We calculated the band gap and effective electron mass of 6 crystals that contain selenium with LDA, using FLEUR MaX-R8.1, and the results are given below. Before these calculations, the crystal structures were relaxed with PBE. Unlike the other columns, the mean atomic mass was fixed by the formula alone.

```
crystal     structure  mean atomic mass (u)  band gap (eV)  electron mass (mₑ)
TlBiTeSe         C2/m                 155.0          0.300               0.094
MgCd2Se2S        Imm2                  73.2          0.948               0.110
SnPb2Te2Se      P-3m1                 144.5          0.328               0.115
Li4SeS           R-3m                  23.1          2.825               0.386
BaCaSeO        P4/mmm                  68.1          1.480               0.388
Ca4SeCI2         C2/m                  63.1          0.840               0.520
```

As a tendency, crystals with a larger band gap showed a lower mean atomic mass. One exception was MgCd2Se2S: its band gap was larger than that of Ca4SeCI2 (0.948 eV against 0.840 eV), yet its mean atomic mass was higher (73.2 u against 63.1 u).